9 crystals that contain aluminium. Columns: band gaps. Values calculated with LAK, run in VASP. Crystal structures were relaxed with PBEsol before these calculations. The mean atomic mass column comes from the formula, not from the calculations.

```
crystal     structure  mean atomic mass (u)  band gap (eV)
LaYAl2O6       P4/mmm                    38          3.828
LaAl2BiO6    P4_2/mcm                    50          3.606
Sc2AlN3          Imm2                    26          2.996
InAlN2         P4/mmm                    42          2.091
InAlN2          P-6m2                    42          1.560
Al3Sb2P          Imm2                    59          1.381
AlGaAg2Te4       P3m1                   103          0.000
AlBSbAs          Pmm2                    59          0.000
Nb3AlC2N2          Cm                    45          0.000
```

In most rows a larger band gap goes with a lower mean atomic mass. LaAl2BiO6 vs InAlN2 (P-6m2): the band gap of LaAl2BiO6 is larger (3.606 eV vs 1.560 eV), its mean atomic mass higher (50 u vs 42 u). Contrary to the trend.